# Survey of films with (11-20) faces that contain arsenic with respect to minimum direct gap, surface energy and electron affinity

Listed below are 16 films with (11-20) faces that contain arsenic together with their minimum direct gap, surface energy and electron affinity. Each value is the result of a PBEsol calculation performed in SIESTA 5.4.2.

```
crystal             crystal structure    film  minimum direct gap (eV)  surface energy (J/m²)  electron affinity (eV)
In5As2P3(11-20)                   R3m   4.2 Å                      2.0                  0.537                     3.5
K2Be2AsP(11-20)                 P-6m2   5.7 Å                      1.6                  0.795                     2.3
Al2BiAs(11-20)                    R3m   8.5 Å                      1.1                  0.521                     3.9
Ga3Sb2As(11-20)                  P3m1   8.5 Å                      1.0                  0.564                     3.8
Al3Ga2SbAs4(11-20)                R3m   4.1 Å                      1.8                  0.604                     3.6
Al2GaSbAs2(11-20)                P3m1   4.1 Å                      1.8                  0.579                     3.6
Al2GaAs2P(11-20)                 P3m1   5.9 Å                      0.4                  0.904                     5.0
AlAs(11-20)                  wurtzite   8.0 Å                      1.7                  0.757                     3.8
CaZn2SbAs(11-20)                 P3m1   4.3 Å                      1.8                  0.638                     2.9
Ga3SbAs2(11-20)                  P3m1   4.1 Å                      1.7                  0.505                     3.6
AlB4As5(11-20)                    R3m   7.0 Å                      0.8                  1.110                     4.6
In3Sb2As(11-20)                  P3m1   4.5 Å                      1.6                  0.402                     3.5
In5As3N2(11-20)                   R3m   5.9 Å                      0.5                  0.510                     4.4
AlGa2SbAs2(11-20)                P3m1   8.2 Å                      1.2                  0.644                     4.0
Al4SbAs2P(11-20)                  R3m  10.2 Å                      0.8                  0.752                     4.5
AlGaAsN(11-20)                   P3m1   5.3 Å                      0.9                  0.531                     4.5
```

At the two ends of the range in electron affinity are K2Be2AsP(11-20), with 2.3 eV, and Al2GaAs2P(11-20), with 5.0 eV. As a rule, the crystals whose electron affinity is larger are those whose minimum direct gap is smaller. The tendency is not without exceptions. One departure from the trend concerns Al3Ga2SbAs4(11-20) and K2Be2AsP(11-20). With an electron affinity of 3.6 eV, Al3Ga2SbAs4(11-20) lies above K2Be2AsP(11-20) at 2.3 eV, but its minimum direct gap, 1.8 eV, is larger than that of K2Be2AsP(11-20), 1.6 eV.